**Calculated minimum direct gaps of crystals of space group P3m1**

For 10 crystals of space group P3m1, we report the minimum direct gaps as obtained from calculations with PBEsol, run in FLEUR MaX-R8.1. The crystal structures used here had already been relaxed with PBE before these calculations were run. The mean atomic mass in the table is not a result of the calculations but follows directly from the chemical formula.

\begin{tabular}{lrr}
\hline
crystal & minimum direct gap (eV) & mean atomic mass (u) \\
\hline
HgPbTe2 & 0.370 & 165.75 \\
Ga2AsP & 0.644 & 61.34 \\
ScGaIn2N4 & 0.793 & 50.04 \\
ScBiO3 & 1.211 & 60.39 \\
Zn4SeS3 & 1.360 & 54.58 \\
Al2InP3 & 1.661 & 43.62 \\
YScInN3 & 1.990 & 48.45 \\
YAl2GaN4 & 2.356 & 33.58 \\
Si2GeC3 & 2.458 & 27.47 \\
MgBe3O4 & 4.572 & 14.42 \\
\hline
\end{tabular}

- Of all entries, MgBe3O4 has the largest minimum direct gap, at 4.572 eV, while HgPbTe2 has the smallest minimum direct gap, at 0.370 eV.
- Across the table, crystals with a larger minimum direct gap tend to have a lower mean atomic mass, although the trend is not strict.
- Set against ScGaIn2N4, ScBiO3 breaks the pattern: with 1.211 eV its minimum direct gap is larger than the 0.793 eV of ScGaIn2N4, but with 60.39 u its mean atomic mass is higher than the 50.04 u of ScGaIn2N4.